We calculate the density, mean nearest-neighbour distance and formation energy of 13 crystals that contain boron with PBE+D3(BJ), using Quantum ESPRESSO 7.5, and collect the results in the table below. We do not establish here that all of these crystals can be made. Some of them exist only on paper.

```json
[
  {"crystal": "AlB7Sb8 (P-6m2)", "density (g/cm³)": 4.9, "mean nearest-neighbour distance (Å)": 2.18, "formation energy (eV/atom)": 0.9203},
  {"crystal": "InBSbN (P-6m2)", "density (g/cm³)": 5.7, "mean nearest-neighbour distance (Å)": 2.11, "formation energy (eV/atom)": 0.6658},
  {"crystal": "GaBSbN (P-6m2)", "density (g/cm³)": 4.9, "mean nearest-neighbour distance (Å)": 2.02, "formation energy (eV/atom)": 0.6232},
  {"crystal": "AlB5P6 (P-6m2)", "density (g/cm³)": 2.2, "mean nearest-neighbour distance (Å)": 1.94, "formation energy (eV/atom)": 0.3537},
  {"crystal": "B4AsN3 (P-6m2)", "density (g/cm³)": 2.9, "mean nearest-neighbour distance (Å)": 1.62, "formation energy (eV/atom)": 0.2465},
  {"crystal": "AlB3P4 (Imm2)", "density (g/cm³)": 2.3, "mean nearest-neighbour distance (Å)": 1.91, "formation energy (eV/atom)": 0.2440},
  {"crystal": "Al2B4As3N3 (P3m1)", "density (g/cm³)": 2.9, "mean nearest-neighbour distance (Å)": 1.93, "formation energy (eV/atom)": 0.1906},
  {"crystal": "GaB3P2N2 (Pmm2)", "density (g/cm³)": 2.9, "mean nearest-neighbour distance (Å)": 1.61, "formation energy (eV/atom)": -0.0342},
  {"crystal": "GaB3P2N2 (P2_1/m)", "density (g/cm³)": 3.0, "mean nearest-neighbour distance (Å)": 1.69, "formation energy (eV/atom)": -0.0590},
  {"crystal": "Ga2B4AsN5 (P3m1)", "density (g/cm³)": 4.2, "mean nearest-neighbour distance (Å)": 1.72, "formation energy (eV/atom)": -0.4732},
  {"crystal": "Al3B5N8 (P3m1)", "density (g/cm³)": 2.6, "mean nearest-neighbour distance (Å)": 1.63, "formation energy (eV/atom)": -0.5837},
  {"crystal": "AlB5N6 (R32)", "density (g/cm³)": 2.4, "mean nearest-neighbour distance (Å)": 1.49, "formation energy (eV/atom)": -1.0887},
  {"crystal": "MgB2F8 (P-3m1)", "density (g/cm³)": 2.5, "mean nearest-neighbour distance (Å)": 1.46, "formation energy (eV/atom)": -3.0411}
]
```

Among the crystals, AlB7Sb8 reaches the largest mean nearest-neighbour distance with 2.18 Å, while MgB2F8 shows the smallest mean nearest-neighbour distance with 1.46 Å. Crystals with a larger mean nearest-neighbour distance mostly have a higher formation energy as well. Ga2B4AsN5 departs from this tendency. Its mean nearest-neighbour distance is larger than that of B4AsN3 (1.72 Å against 1.62 Å), but its formation energy is lower (-0.4732 eV/atom against 0.2465 eV/atom).